This table holds calculated values, not measured ones: the longitudinal speed of sound and density of 10 crystals that contain copper, obtained with BEEF-vdW in VASP 6.6.1.

```
crystal              longitudinal speed of sound (km/s)  density (g/cm³)
AlCuTe2 (I-42d)                                   3.938             5.00
CuInS2 (P-4m2)                                    4.529             4.51
Hf3CuN4 (Pm-3m)                                   6.015            11.97
TaCuRu2 (Heusler)                                 5.046            12.68
InCuSeS (Pmm2)                                    4.086             4.97
TlCuS2 (P-4m2)                                    3.618             5.82
BaSrCu2S2F2 (P4mm)                                4.291             5.03
Al2CuAgTe4 (I-4)                                  3.673             5.03
Al4Cu2AsPSe4 (C222)                               5.138             4.03
TiZnCu2Se2S2 (Fmm2)                               4.462             4.50
```

I find the highest longitudinal speed of sound for Hf3CuN4, 6.015 km/s, and the lowest for TlCuS2, 3.618 km/s. There is no clear tendency linking the longitudinal speeds of sound and the densities of these crystals.